## Exercise: density of states near the Fermi level, substitution energy and maximum atomic spin moment for a set of point defects in crystals that contain rhodium

In the table, 6 point defects in crystals that contain rhodium appear with their density of states near the Fermi level, substitution energy and maximum atomic spin moment. Each value was calculated with PBEsol in Quantum ESPRESSO 7.5.

| crystal | crystal structure | defect | DOS within 0.4 eV of the Fermi level (states/eV per atom) | substitution energy (eV) | max. spin moment of an atom (μB) |
|---|---|---|---|---|---|
| RhIrO4 | Cmmm | V-doped, cell of 24 atoms | 0.477 | -4.5 | 0.5 |
| LiRh2As | Heusler | Co-doped, cell of 32 atoms | 0.488 | 0.8 | 0.8 |
| Al4CuRh | I422 | Mn-doped, cell of 24 atoms | 0.438 | 0.5 | 1.8 |
| CoRh | R-3m | Cu-doped, cell of 32 atoms | 1.331 | 0.1 | 1.9 |
| Rh | fcc | Fe-doped, cell of 27 atoms | 1.339 | -0.1 | 2.7 |
| FeRh | CsCl type | Ir-doped, cell of 32 atoms | 1.041 | 0.2 | 3.2 |

As a rule, though not without exceptions, the crystals with the higher density of states near the Fermi level were also those with the larger maximum atomic spin moment. Comparing V-doped RhIrO4 with Mn-doped Al4CuRh gave a counterexample. The density of states near the Fermi level of V-doped RhIrO4, 0.477 states/eV per atom, was higher than that of Mn-doped Al4CuRh, 0.438 states/eV per atom, whereas its maximum atomic spin moment, 0.5 μB, was smaller than the 1.8 μB found for Mn-doped Al4CuRh.